## Density of states near the Fermi level, distance to the site's neighbours and change in volume per atom of point defects in crystals that contain titanium

This table collects calculated density of states near the Fermi level, distance to the site's neighbours and change in volume per atom for 7 point defects in crystals that contain titanium, obtained with r2SCAN+rVV10 in the unnamed code.

```
crystal	crystal structure	defect	DOS within 0.4 eV of the Fermi level (states/eV per atom)	mean distance to neighbours (Å)	change in volume (%)
Ti3WSi3Ge	Pm	16.7% Al	0.501	2.80	0.42
Ti2GaN	P6_3/mmc	Ge-doped, cell of 32 atoms	0.412	2.86	-0.26
Zr2Ti3N5	R-3m	6.67% O	0.380	2.26	0.41
TiMoSi	Ima2	25% Ta	0.659	2.95	1.44
Ti2Rh	I4/mmm	5.56% Nb	0.544	2.90	0.54
Zr3TiTe7Se	P3m1	I-doped, cell of 36 atoms	0.410	3.00	0.74
Ti2Cu	I4/mmm	20% Ni	0.656	2.74	-1.04
```

Among these crystals, the distance to the site's neighbours is largest for I-doped Zr3TiTe7Se (3.00 Å) and smallest for Zr2Ti3N5 with 6.67% O (2.26 Å). In general, the change in volume per atom is larger where the distance to the site's neighbours is larger. Compared with Ti3WSi3Ge with 16.7% Al, Ge-doped Ti2GaN goes against the tendency. Its distance to the site's neighbours is larger (2.86 Å against 2.80 Å), but its change in volume per atom is smaller (-0.26 % against 0.42 %).